# Table of density of states near the Fermi level and mean nearest-neighbour distance for crystals of space group C2/m

We calculated the density of states near the Fermi level and mean nearest-neighbour distance of 19 crystals of space group C2/m with PBEsol, using VASP, and list them in the following table. The mean atomic mass is not a calculated result but follows from the chemical formula.

| crystal | DOS within 0.2 eV of the Fermi level (states/eV per atom) | mean nearest-neighbour distance (Å) | mean atomic mass (u) |
|---|---|---|---|
| Pd2RhIr | 1.5 | 2.70 | 127.0 |
| FeCo2Pd | 1.1 | 2.49 | 70.0 |
| Ti2Mo3 | 1.0 | 2.67 | 76.7 |
| Fe3Se4 | 0.9 | 2.35 | 69.1 |
| SrHfFe4Ge4 | 0.6 | 2.44 | 78.0 |
| W4Mo3 | 0.5 | 2.72 | 146.2 |
| Na6ZnCd2 | 0.5 | 2.98 | 47.6 |
| AuPd3Sn4 | 0.5 | 2.72 | 123.9 |
| LiAlCo2O4 | 0.4 | 1.96 | 27.0 |
| Ta2Nb2CrN5 | 0.4 | 2.10 | 67.0 |
| TaNb4N5 | 0.4 | 2.16 | 62.3 |
| InPt4Sb | 0.4 | 2.67 | 169.5 |
| LiInCo2O4 | 0.3 | 2.06 | 38.0 |
| SrYGa8 | 0.3 | 2.64 | 73.4 |
| In2Au3 | 0.3 | 2.77 | 164.1 |
| Hg3SnTe2Se2 | 0.2 | 2.83 | 141.7 |
| BiSbTe3 | 0.1 | 2.97 | 142.7 |
| CrWB8 | 0.1 | 1.83 | 32.2 |
| SiGeSn | 0.1 | 2.47 | 73.1 |

Across the table, a higher mean atomic mass and a larger mean nearest-neighbour distance generally occur together. Exceptions exist. One is SrHfFe4Ge4, whose mean atomic mass of 78.0 u is higher than the 47.6 u of Na6ZnCd2, while its mean nearest-neighbour distance of 2.44 Å is smaller than the 2.98 Å of Na6ZnCd2. The mean nearest-neighbour distance is largest for Na6ZnCd2, at 2.98 Å, and smallest for CrWB8, at 1.83 Å.